### Calculated surface energy and mean nearest-neighbour distance of films that contain iron

This table gives surface energy and mean nearest-neighbour distance for 10 films that contain iron. The values are not measured. They were calculated with MACE-MPA-0, using MACE.

<table>
<tr><th>crystal</th><th>crystal structure</th><th>film</th><th>surface energy (J/m²)</th><th>mean nearest-neighbour distance (Å)</th></tr>
<tr><td>FeSb2(010)</td><td>Pnnm</td><td>6.5 Å</td><td>0.85</td><td>2.54</td></tr>
<tr><td>Fe3Si(110)</td><td>Fm-3m</td><td>3.9 Å</td><td>2.17</td><td>2.41</td></tr>
<tr><td>Fe3Sn(110)</td><td>Fm-3m</td><td>8.4 Å</td><td>1.41</td><td>2.54</td></tr>
<tr><td>FeCo2Ni4(11-20)</td><td>R-3m</td><td>3.7 Å</td><td>2.36</td><td>2.37</td></tr>
<tr><td>Fe2Si(10-10)</td><td>P-3m1</td><td>13.5 Å</td><td>2.27</td><td>2.37</td></tr>
<tr><td>TaFeSb(110)</td><td>half-Heusler</td><td>10.5 Å</td><td>1.62</td><td>2.50</td></tr>
<tr><td>TiFe2Sn(110)</td><td>Heusler</td><td>4.2 Å</td><td>1.68</td><td>2.51</td></tr>
<tr><td>FeRh2Sb(100)</td><td>I4/mmm</td><td>4.0 Å</td><td>1.42</td><td>2.62</td></tr>
<tr><td>ZnFeNiSn(110)</td><td>P4mm</td><td>8.6 Å</td><td>0.53</td><td>2.55</td></tr>
<tr><td>LaFeSi(100)</td><td>P4/nmm</td><td>8.1 Å</td><td>1.16</td><td>2.46</td></tr>
</table>

- Of all crystals in the table, FeCo2Ni4(11-20) has the highest surface energy and ZnFeNiSn(110) the lowest.
- The table shows a tendency for the surface energy to decrease as the mean nearest-neighbour distance increases. Some crystals do not fit this tendency.
- Compare FeRh2Sb(100) and FeSb2(010). FeRh2Sb(100) has the larger mean nearest-neighbour distance, 2.62 Å against 2.54 Å. Its surface energy, however, is higher: 1.42 J/m² against 0.85 J/m².
- The tendency also fails for TiFe2Sn(110) and LaFeSi(100). TiFe2Sn(110) has the larger mean nearest-neighbour distance of the two (2.51 Å and 2.46 Å), yet the surface energy of TiFe2Sn(110), 1.68 J/m², is higher than the 1.16 J/m² of LaFeSi(100).
- The mean nearest-neighbour distance of Fe3Sn(110) is 2.54 Å and that of ZnFeNiSn(110) is 2.55 Å, almost the same. Their surface energies, 1.41 J/m² and 0.53 J/m², differ clearly.